**Formation energy and lattice parameter a of crystals with the Heusler structure that contain tin**

This table gathers calculated formation energy and lattice parameter a for 8 crystals with the Heusler structure that contain tin. The calculations were done in VASP 6.6.1 with r2SCAN+rVV10.

```
crystal	formation energy (eV/atom)	a (Å)
LiAg2Sn	-0.2070	6.581
CuAu2Sn	0.0350	6.545
CuAg2Sn	0.1440	6.505
LiPt2Sn	-0.6318	6.278
LiPd2Sn	-0.6616	6.270
LiIr2Sn	-0.3419	6.152
Ni2CuSn	-0.1330	5.903
Co2CuSn	0.1883	5.859
```

Of the crystals in the table, Co2CuSn has the highest formation energy, at 0.1883 eV/atom, and LiPd2Sn has the lowest formation energy, at −0.6616 eV/atom. In this table the formation energy and the lattice parameter a are not related in any clear way. The mean formation energy is 0.0586 eV/atom for the 4 crystals that contain copper and −0.4606 eV/atom for those that do not.